# Calculated mean nearest-neighbour distance and minimum direct gap of sheets that contain tin

All mean nearest-neighbour distance and minimum direct gap values for the 10 sheets that contain tin below were calculated in Quantum ESPRESSO 7.5 at the rev-vdW-DF2 level.

| crystal | form | mean nearest-neighbour distance (Å) | minimum direct gap (eV) |
|---|---|---|---|
| ZrSn2Se6 | single layer | 2.71 | 0.67 |
| SnSeS | parallel, Se over Sn | 2.65 | 0.97 |
| GeSnSe2 | 4 layers | 2.64 | 0.88 |
| ZrSn3S8 | 2 layers | 2.58 | 1.08 |
| GeSnSe2S2 | single layer | 2.54 | 0.30 |
| ZnSnSeS | 2 layers | 2.49 | 1.46 |
| PtSn2S6 | 2 layers | 2.48 | 1.62 |
| BaSnF4 | 2 layers | 2.34 | 3.51 |
| BaSn2PbF8 | single layer | 2.23 | 4.33 |
| ZrSnF6 | single layer | 2.08 | 4.93 |

In general, a larger mean nearest-neighbour distance goes along with a smaller minimum direct gap in this set. SnSeS and GeSnSe2S2 go against this: SnSeS has the larger mean nearest-neighbour distance of the two (2.65 Å against 2.54 Å), yet its minimum direct gap is larger (0.97 eV against 0.30 eV).